## A comparison of formation energy and net spin moment per atom among crystals of three elements

Here we give the formation energy and net spin moment per atom for 10 crystals of three elements. These are calculated values, obtained with PBE+U in VASP. Unlike the other columns, the mean atomic mass comes from the formula alone, not from the calculations.

| crystal | mean atomic mass (u) | formation energy (eV/atom) | net moment per atom (μB) |
|---|---|---|---|
| CsFe2F5 (C2/c) | 42.4 | −2.680 | 0.0 |
| Fe4PbO7 (C2/c) | 45.2 | −1.627 | 0.0 |
| Fe6GeO8 (Cc) | 35.7 | −1.247 | 0.0 |
| Eu2ZnGe3 (P-3m1) | 97.9 | −0.541 | 0.0 |
| Li3CrF6 (P-4n2) | 18.7 | −3.138 | 0.3 |
| Na4GdSn6 (P6_3/mmc) | 87.4 | −0.317 | 0.7 |
| EuAl2Te4 (P4/nbm) | 102.3 | −1.076 | 1.0 |
| ScMn4O8 (P6_3mc) | 30.2 | −2.296 | 1.2 |
| Eu4CoSn12 (Im-3m) | 123.0 | −0.377 | 1.7 |
| GdNiSi (P2_1/c) | 81.3 | −0.754 | 2.4 |

Of all the crystals in the table, Na4GdSn6 has the highest formation energy (−0.317 eV/atom) and Li3CrF6 has the lowest formation energy (−3.138 eV/atom). On the whole, the higher the mean atomic mass, the higher the formation energy. Compare EuAl2Te4 and Na4GdSn6. The mean atomic mass of EuAl2Te4 (102.3 u) is higher than that of Na4GdSn6 (87.4 u), but the formation energy of EuAl2Te4 (−1.076 eV/atom) is lower than that of Na4GdSn6 (−0.317 eV/atom). Mean formation energy: −0.665 eV/atom for the 3 crystals that contain europium, −1.723 eV/atom for all others.